6 crystals of space group C2/m that contain phosphorus were calculated with rVV10 in the unnamed plane-wave code. The table gives their volume per atom, density and shear modulus. The mean atomic mass is not a calculated result. It follows from the formula.

\begin{tabular}{lrrrr}
\hline
crystal & mean atomic mass (u) & volume per atom (Å³) & density (g/cm³) & shear modulus (GPa) \\
\hline
AsPTe3 & 97.74 & 28.46 & 5.703 & 22.33 \\
P2Te3 & 88.95 & 27.17 & 5.437 & 23.82 \\
Ge3As2P & 66.45 & 23.74 & 4.649 & 24.91 \\
GeP & 51.80 & 22.04 & 3.903 & 27.60 \\
SiP & 29.53 & 20.94 & 2.342 & 25.63 \\
B2PN & 16.65 & 12.73 & 2.172 & 57.92 \\
\hline
\end{tabular}

The shear modulus ranges from 22.33 GPa for AsPTe3 to 57.92 GPa for B2PN. Crystals with a higher shear modulus mostly have a smaller volume per atom. The trend breaks for GeP and SiP. Although the shear modulus of GeP is higher, at 27.60 GPa against 25.63 GPa, its volume per atom of 22.04 Å³ is larger than the 20.94 Å³ of SiP.